Here are 10 crystals of space group P2_12_12. We calculated their lattice parameter c and band gap with PBE, using VASP.

```
crystal,c (Å),band gap (eV)
ZrHfO4,5.79,4.32
ZrSiO4,5.45,3.06
ZrGeO4,5.55,2.87
HfSnO4,5.79,2.80
HfTiO4,5.68,2.61
LuSbO4,5.92,1.49
GeSnO4,5.62,1.03
ZrTiS4,7.21,0.60
FeRuSb4,6.40,0.00
WMoC,6.09,0.00
```

The lattice parameter c and the band gap mostly pull in opposite directions. The crystals with the larger lattice parameter c tend to have the smaller band gap. But look at ZrHfO4 and GeSnO4. ZrHfO4 has the larger lattice parameter c, 5.79 Å against 5.62 Å. Yet its band gap is larger: 4.32 eV against 1.03 eV.